The table below gives maximum zone-centre phonon frequency without LO shift and mean nearest-neighbour distance for 18 crystals of three elements. All values were obtained from PBE+D3(BJ) calculations carried out in SIESTA 5.4.2.

\begin{tabular}{lrr}
\hline
crystal & max. phonon at Γ, no LO shift (cm⁻¹) & mean nearest-neighbour distance (Å) \\
\hline
Mg3ZnO4 (Pm-3m) & 521 & 2.124 \\
In2SbAs (P3m1) & 206 & 2.714 \\
GaInSe2 (R3m) & 270 & 2.594 \\
Mg2BiCl (R3m) & 274 & 2.700 \\
LaLuO3 (P3m1) & 515 & 2.288 \\
BaSnO3 (cubic perovskite) & 597 & 2.266 \\
CdSnO3 (R32) & 605 & 2.145 \\
MgCu2Se2 (P-4m2) & 306 & 2.509 \\
CsHgSb (P6\_3/mmc) & 146 & 3.208 \\
MgZn3Se4 (Pmm2) & 320 & 2.489 \\
InCuO2 (P6\_3/mmc) & 697 & 1.936 \\
MgCdCl4 (C2/m) & 307 & 2.554 \\
GaInAs2 (R3m) & 251 & 2.526 \\
Al3As2N (I-4m2) & 489 & 2.221 \\
ZnSn3O4 (Pmm2) & 517 & 2.140 \\
MgGeN2 (R3m) & 793 & 1.897 \\
GaAlAs2 (P3m1) & 363 & 2.466 \\
CaGa2As2 (R-3m) & 281 & 2.588 \\
\hline
\end{tabular}

The largest mean nearest-neighbour distance in the table belongs to CsHgSb (3.208 Å), and the smallest to MgGeN2 (1.897 Å). A higher maximum zone-centre phonon frequency without LO shift is mostly accompanied by a smaller mean nearest-neighbour distance in this set, though not in every case. Mg2BiCl runs against this trend. Its maximum zone-centre phonon frequency without LO shift is higher than that of GaInAs2 (274 cm⁻¹ against 251 cm⁻¹), yet its mean nearest-neighbour distance is larger (2.700 Å against 2.526 Å).